### Young's modulus and formation energy of crystals of three elements

PBEsol calculations in the unnamed plane-wave code gave the Young's modulus and formation energy listed here for 16 crystals of three elements.

| crystal | Young's modulus (GPa) | formation energy (eV/atom) |
|---|---|---|
| AlCuRu2 (Heusler) | 266.39 | −0.06 |
| Si3Ge3N8 (Cc) | 273.19 | −0.68 |
| BaSO4 (Cmcm) | 46.13 | −2.33 |
| TaSi3C4 (P3m1) | 299.06 | −0.07 |
| Ta5NbN6 (P-62m) | 558.91 | −1.26 |
| TaNbN2 (Amm2) | 549.07 | −1.29 |
| AlIn6Sb7 (R3) | 53.36 | −0.08 |
| Ti3MoSi2 (P-3m1) | 144.70 | −0.63 |
| Pb2TeO5 (C2/m) | 35.70 | −1.03 |
| ZnCd2O3 (Cmc2_1) | 63.14 | −1.17 |
| Ce2CuO4 (I4/mmm) | 174.43 | −2.72 |
| BaTiO3 (cubic perovskite) | 287.94 | −3.22 |
| Y3InN (Pm-3m) | 168.51 | −1.12 |
| AlInPt6 (P4/mmm) | 222.36 | −0.54 |
| ZnCd5O6 (P31m) | 54.08 | −1.09 |
| TiAl4Cu (I4/mmm) | 112.40 | −0.01 |

At −0.01 eV/atom, the formation energy of TiAl4Cu is the highest in the table. At −3.22 eV/atom, that of BaTiO3 is the lowest. Across these crystals, formation energy and Young's modulus do not follow each other in any clear way. The 6 crystals that contain oxygen have a mean formation energy of −1.93 eV/atom, the others one of −0.57 eV/atom.